## Computed band gap and formation energy of crystals that contain selenium

We calculated the band gap and formation energy of 10 crystals that contain selenium with PBEsol, using GPAW 26.7.0, and the results are collected in the table.

\begin{tabular}{lrr}
\hline
crystal & band gap (eV) & formation energy (eV/atom) \\
\hline
Cd4Hg2Te5Se (P3m1) & 0.0 & -0.32 \\
InAuSeS (R3m) & 0.0 & -0.22 \\
Pb4Se3S (Pm-3m) & 0.0 & -0.53 \\
ZnHgSe2 (P6\_3mc) & 0.0 & -0.42 \\
Mn2HgTe2Se (P3m1) & 0.0 & -0.02 \\
CuSe2 (Pnnm) & 0.0 & -0.11 \\
Cd4Pb2Te3Se3 (P3m1) & 0.4 & -0.35 \\
Zn6TeSe3S2 (C2) & 1.3 & -0.66 \\
Y3AgTeSeS3 (P-6) & 1.6 & -1.17 \\
Mg6SeS5 (P3m1) & 2.7 & -1.39 \\
\hline
\end{tabular}

The highest formation energy in the table belongs to Mn2HgTe2Se, at -0.02 eV/atom, and the lowest to Mg6SeS5, at -1.39 eV/atom. The formation energy and the band gap tend to run against each other. Where the formation energy is higher, the band gap is mostly smaller. Cd4Pb2Te3Se3 does not fit this tendency: its formation energy is higher than that of Pb4Se3S (-0.35 eV/atom against -0.53 eV/atom), yet its band gap is larger (0.4 eV against 0.0 eV). Averaged over the 5 crystals that contain sulfur, the formation energy comes to -0.79 eV/atom. For the remaining crystals the mean is -0.24 eV/atom.